Listed below are the band gaps of 9 crystals that contain fluorine, as calculated with PBEsol in the unnamed code. Of the listed quantities, only the mean atomic mass is not a calculated result, since the formula fixes it.

```
crystal         structure  mean atomic mass (u)  band gap (eV)
SiF4                I-43m                    21           7.96
NaF                I4/mmm                    21           6.14
BaF2             P6_3/mmc                    58           5.98
KF            zinc blende                    29           5.26
CsCdF3   cubic perovskite                    60           3.23
SbS2NF6              C2/m                    31           2.59
PbBrF          PbFCl type                   102           2.49
Hg3S2F2             I2_13                   101           1.94
HgF                I4/mmm                   110           1.69
```

Crystals with a larger band gap mostly have a lower mean atomic mass, though not every pair follows this. One exception is BaF2: its band gap is larger than that of KF (5.98 eV against 5.26 eV), yet its mean atomic mass is higher, at 58 u against 29 u. At the top end of the band gap range stands SiF4 with 7.96 eV. The bottom end is HgF with 1.69 eV.